We calculated the density of states near the Fermi level and work function of 15 films that contain thorium. The method was r2SCAN, and the program was VASP. The results fill the table below.

```json
[
  {"crystal": "ThGe2(001)", "crystal structure": "Cmcm", "film": "7.9 Å", "DOS within 0.2 eV of the Fermi level (states/eV per atom)": 0.40, "work function (eV)": 3.73},
  {"crystal": "ThCu2Si2(100)", "crystal structure": "P4/nmm", "film": "8.2 Å", "DOS within 0.2 eV of the Fermi level (states/eV per atom)": 0.44, "work function (eV)": 4.08},
  {"crystal": "ThBi2(100)", "crystal structure": "P4/nmm", "film": "11.3 Å", "DOS within 0.2 eV of the Fermi level (states/eV per atom)": 0.50, "work function (eV)": 4.07},
  {"crystal": "ThSi2(110)", "crystal structure": "I4_1/amd", "film": "4.3 Å", "DOS within 0.2 eV of the Fermi level (states/eV per atom)": 0.52, "work function (eV)": 3.63},
  {"crystal": "ThGaSi(100)", "crystal structure": "I-4m2", "film": "8.3 Å", "DOS within 0.2 eV of the Fermi level (states/eV per atom)": 0.57, "work function (eV)": 3.88},
  {"crystal": "ThSb(001)", "crystal structure": "rock salt", "film": "9.4 Å", "DOS within 0.2 eV of the Fermi level (states/eV per atom)": 0.58, "work function (eV)": 3.20},
  {"crystal": "ThRu2Ge2(100)", "crystal structure": "I4/mmm", "film": "8.5 Å", "DOS within 0.2 eV of the Fermi level (states/eV per atom)": 0.64, "work function (eV)": 4.24},
  {"crystal": "ThGaRh(10-10)", "crystal structure": "P-62m", "film": "18.4 Å", "DOS within 0.2 eV of the Fermi level (states/eV per atom)": 0.65, "work function (eV)": 2.86},
  {"crystal": "Th2SiGe(010)", "crystal structure": "Pmc2_1", "film": "17.6 Å", "DOS within 0.2 eV of the Fermi level (states/eV per atom)": 0.72, "work function (eV)": 3.34},
  {"crystal": "ThLuAl6(11-20)", "crystal structure": "P-6m2", "film": "6.3 Å", "DOS within 0.2 eV of the Fermi level (states/eV per atom)": 0.72, "work function (eV)": 3.84},
  {"crystal": "ThCu2(11-20)", "crystal structure": "P6/mmm", "film": "10.8 Å", "DOS within 0.2 eV of the Fermi level (states/eV per atom)": 0.81, "work function (eV)": 3.68},
  {"crystal": "Th3Si2(101)", "crystal structure": "P4/mbm", "film": "7.3 Å", "DOS within 0.2 eV of the Fermi level (states/eV per atom)": 0.84, "work function (eV)": 3.18},
  {"crystal": "ThS(110)", "crystal structure": "rock salt", "film": "10.0 Å", "DOS within 0.2 eV of the Fermi level (states/eV per atom)": 0.88, "work function (eV)": 3.01},
  {"crystal": "ThPb(11-20)", "crystal structure": "R-3m", "film": "7.0 Å", "DOS within 0.2 eV of the Fermi level (states/eV per atom)": 0.95, "work function (eV)": 3.17},
  {"crystal": "Th2Al(101)", "crystal structure": "I4/mcm", "film": "13.5 Å", "DOS within 0.2 eV of the Fermi level (states/eV per atom)": 1.08, "work function (eV)": 3.14}
]
```

In most cases, the crystal with the larger work function has the lower density of states near the Fermi level. The tendency does not hold for ThRu2Ge2(100) and ThGe2(001). With 4.24 eV against 3.73 eV, ThRu2Ge2(100) has the larger work function, but with 0.64 states/eV per atom against 0.40 states/eV per atom, its density of states near the Fermi level is higher. Th3Si2(101) breaks the pattern too when set beside ThGaRh(10-10). It has the larger work function of the two, 3.18 eV against 2.86 eV. Its density of states near the Fermi level of 0.84 states/eV per atom is still higher than the 0.65 states/eV per atom found for ThGaRh(10-10). ThGe2(001) and ThCu2(11-20) nearly match in work function (3.73 eV and 3.68 eV). Their density of states near the Fermi level values, 0.40 states/eV per atom and 0.81 states/eV per atom, are far apart. ThRu2Ge2(100) has the largest work function in the table, at 4.24 eV. ThGaRh(10-10) has the smallest, at 2.86 eV.